Calculated density and lattice parameter a of crystals of space group P-42m that contain arsenic

Listed below are the density and lattice parameter a of 10 crystals of space group P-42m that contain arsenic. All values were obtained from calculations with r2SCAN in the unnamed plane-wave code.

```
crystal     density (g/cm³)  a (Å)
Al2InAsN4               4.9  4.615
Ga5InAs2N8              5.9  4.657
MgZn2As2P4              3.8  5.711
Ga4SbAs2P               5.1  5.734
Al4SbAs2P               3.6  5.754
AlGa2InAs4              5.0  5.774
Mg2ZnAs2P4              3.3  5.808
ZrCoAs                  7.3  5.993
Mg5CdAs4                3.7  6.174
MgCd5As4                5.8  6.346
```

Within this table, the lattice parameter a gives no clear indication of the density. AlGa2InAs4 (lattice parameter a 5.774 Å, density 5.0 g/cm³) and Mg2ZnAs2P4 (lattice parameter a 5.808 Å, density 3.3 g/cm³) agree closely in the first property but not in the second.

The calculations do not establish that every crystal listed can be made. Some are hypothetical and exist only on paper.